Single layers that contain chlorine and their band gap and mean nearest-neighbour distance

The band gap and mean nearest-neighbour distance of 10 single layers that contain chlorine are given below. Each value is a calculated result. The calculations used PBE in GPAW.

| crystal | band gap (eV) | mean nearest-neighbour distance (Å) |
|---|---|---|
| Al2Cl5F | 5.310 | 2.17 |
| NiCl2 | 1.206 | 2.40 |
| VPbPCl | 0.000 | 2.48 |
| TiCl2 | 0.000 | 2.48 |
| ZrTiP2Cl2 | 0.000 | 2.52 |
| NbPbPCl | 0.000 | 2.56 |
| Cd2AsCl | 0.000 | 2.64 |
| Cd2Br3Cl | 3.276 | 2.76 |
| HgSnCl4 | 1.965 | 2.76 |
| Sb2I3Br2Cl | 2.380 | 2.85 |

The mean nearest-neighbour distance and the band gap seem unrelated in this set. 3 crystals contain phosphorus. Their mean band gap is 0.000 eV. The mean for the others is 2.020 eV.